# Crystals of space group Imm2: calculated minimum direct gap and formation energy

In the table that follows, each of 9 crystals of space group Imm2 is listed with its minimum direct gap and formation energy, as calculated in Quantum ESPRESSO 7.5 with PBEsol.

\begin{tabular}{lrr}
\hline
crystal & minimum direct gap (eV) & formation energy (eV/atom) \\
\hline
Si4GeSn & 0.22 & 0.09 \\
AlGa4AsP4 & 1.37 & -0.41 \\
CaZn2SeS2 & 1.79 & -1.08 \\
Al2In3Sb5 & 0.31 & -0.09 \\
Al2GaP3 & 1.78 & -0.52 \\
Nb2Sn2Pb4O13 & 1.84 & -1.89 \\
MgZn2SeS2 & 1.97 & -0.94 \\
GaInBN3 & 1.05 & -0.25 \\
Ga5As4P & 0.65 & -0.33 \\
\hline
\end{tabular}

The formation energy ranges from -1.89 eV/atom for Nb2Sn2Pb4O13 up to 0.09 eV/atom for Si4GeSn. The formation energy and the minimum direct gap tend to move in opposite directions: where the formation energy is higher, the minimum direct gap is usually smaller. MgZn2SeS2 and CaZn2SeS2 go against this tendency. MgZn2SeS2 has the higher formation energy (-0.94 eV/atom against -1.08 eV/atom), yet its minimum direct gap is larger: 1.97 eV against 1.79 eV.